The density of states near the Fermi level and volume per atom of selected crystals that contain cobalt, as calculated

Each row of the table corresponds to one of 15 crystals that contain cobalt and gives its density of states near the Fermi level and volume per atom. The values were calculated with PBEsol using VASP 6.6.1.

```
crystal         structure  DOS within 0.2 eV of the Fermi level (states/eV per atom)  volume per atom (Å³)
CoPd3Si2Ge2            Pm                                                       0.29                14.343
SrCo2Ge2           I4/mmm                                                       0.47                16.931
KScCo2O6           P4/mmm                                                       0.47                10.084
Al3Co               P-6m2                                                       0.61                14.033
Cs2NaCoF6           Fm-3m                                                       0.75                16.133
NaCoO2               Pmmn                                                       0.77                 9.547
AlCoNiRe             P4mm                                                       0.78                11.877
CoNi2Ir3Si3          P3m1                                                       0.79                13.460
Mn2CoAuGe2          P-6m2                                                       0.81                13.718
ZnFeCo2Ni4           Pmm2                                                       0.87                10.746
FeCo7               P-6m2                                                       0.95                10.431
CoAuAs              P-62m                                                       0.96                14.796
TiAlCo       half-Heusler                                                       1.18                16.066
Co2NiRu              Cmmm                                                       1.40                11.175
CoPdPtW              Pmmm                                                       1.41                13.720
```

The volume per atom ranges from 9.547 Å³ for NaCoO2 up to 16.931 Å³ for SrCo2Ge2. No clear trend connects the density of states near the Fermi level with the volume per atom here. Taken together, the 3 crystals in the table that contain germanium reach a mean volume per atom of 14.997 Å³, while the others average 12.672 Å³.